# Calculated density and band gap of crystals that contain bromine

For 14 crystals that contain bromine, the density and band gap were calculated with r2SCAN+D4 using VASP, and the results are collected in the table below.

```
crystal      structure  density (g/cm³)  band gap (eV)
HgBr            I4/mmm             7.58            2.2
AuSbPBr           P3m1             6.90            0.0
Zn2BrN            P3m1             5.31            0.4
ZnCdI2Br2         Pmm2             4.71            2.5
NaInBr4           P3m1             4.59            0.2
Cs2IBr          P4/mmm             4.46            4.5
CsCaIBr2          Pmma             3.82            4.5
MgBr2        CdI2 type             3.80            5.2
Cs3SbBr6         Fm-3m             3.61            3.2
BeBr2             Ibam             3.48            6.0
NaBr         rock salt             3.34            5.1
K2BrCl          P4/mmm             2.79            5.2
KBr           P6_3/mmc             2.23            4.8
KBr        zinc blende             2.00            4.9
```

BeBr2 tops the table for band gap with 6.0 eV, while AuSbPBr comes last with 0.0 eV. Crystals with a higher density generally have a smaller band gap, although the trend is not without exceptions. Compare BeBr2 with KBr (zinc blende): the former has the higher density, at 3.48 g/cm³ against 2.00 g/cm³, but its band gap of 6.0 eV is larger than the 4.9 eV of KBr (zinc blende).